# Maximum zone-centre phonon frequency without LO shift, formation energy, density and minimum optical phonon frequency of crystals that contain tin

The table lists the maximum zone-centre phonon frequency without LO shift, formation energy, density and minimum optical phonon frequency of 6 crystals that contain tin, calculated with PBEsol in Quantum ESPRESSO.

| crystal | structure | max. phonon at Γ, no LO shift (cm⁻¹) | formation energy (eV/atom) | density (g/cm³) | min. optical phonon at Γ (cm⁻¹) |
|---|---|---|---|---|---|
| Rb2Sn2O3 | R-3m | 676 | −1.4724 | 4.740 | 33.0 |
| Hf3Sn3N8 | R3 | 777 | −0.6646 | 7.843 | 61.2 |
| Na2SnAs2S6 | P-3 | 373 | −0.5650 | 3.428 | 62.7 |
| CuAu2Sn | Heusler | 129 | −0.0067 | 13.854 | 80.0 |
| PtSnO4 | P2/m | 753 | −1.1088 | 9.141 | 126.8 |
| SiSnC2 | P-4m2 | 709 | 0.3407 | 5.510 | 231.7 |

Broadly, minimum optical phonon frequency and formation energy rise together, so a higher minimum optical phonon frequency usually means a higher formation energy. The trend fails for PtSnO4 against Na2SnAs2S6. With the higher minimum optical phonon frequency (126.8 cm⁻¹ against 62.7 cm⁻¹), PtSnO4 has the lower formation energy (−1.1088 eV/atom against −0.5650 eV/atom). The formation energy is highest for SiSnC2, at 0.3407 eV/atom, and lowest for Rb2Sn2O3, at −1.4724 eV/atom.